Calculated elastic constant C44 and elastic constant C33 for crystals of space group P-3m1 that contain fluorine

The table below lists the elastic constant C44 and elastic constant C33 of 7 crystals of space group P-3m1 that contain fluorine. All values were calculated with PBEsol in VASP 6.6.1.

| crystal | C44 (GPa) | C33 (GPa) |
|---|---|---|
| SrCa2F6 | 45.26 | 128.4 |
| Sc3C2F | 42.11 | 182.2 |
| Ba2SrF6 | 28.69 | 107.2 |
| Lu2YF9 | 24.74 | 323.8 |
| Cs2NaF3 | 16.97 | 48.4 |
| Rb2GeF6 | 9.75 | 38.8 |
| K2GeF6 | 7.49 | 47.1 |

When the crystals were compared, those with a higher elastic constant C44 mostly also had a higher elastic constant C33. An exception to this was SrCa2F6: its elastic constant C44 (45.26 GPa) was higher than that of Lu2YF9 (24.74 GPa), but its elastic constant C33 (128.4 GPa) was lower than that of Lu2YF9 (323.8 GPa). Lu2YF9 came out with the highest elastic constant C33, 323.8 GPa, and Rb2GeF6 with the lowest elastic constant C33, 38.8 GPa.